## Results: mean nearest-neighbour distance and elastic constant C12 for crystals that contain gallium

For 8 crystals that contain gallium I calculated the mean nearest-neighbour distance and elastic constant C12 with MACE-MPA-0, using MACE 0.3.16. The results are in the table.

```
crystal,mean nearest-neighbour distance (Å),C12 (GPa)
AlGa5As5P (P3m1),2.4583,54.41
SmGa2FeNi (I-4m2),2.5695,42.02
Ga5SbAs4P2 (R3),2.4429,42.43
Ga3Ag2 (P-3m1),2.6869,55.26
GaB3Sb4 (P-43m),2.3590,69.55
YGa5 (P6/mmm),2.8023,57.38
Mn3GaC (Pm-3m),2.0926,97.30
Ga2Pt (antifluorite),2.6015,82.25
```

Set side by side, the mean nearest-neighbour distances and elastic constants C12 of these crystals show no clear pattern. The mean nearest-neighbour distance ranges from 2.0926 Å for Mn3GaC to 2.8023 Å for YGa5.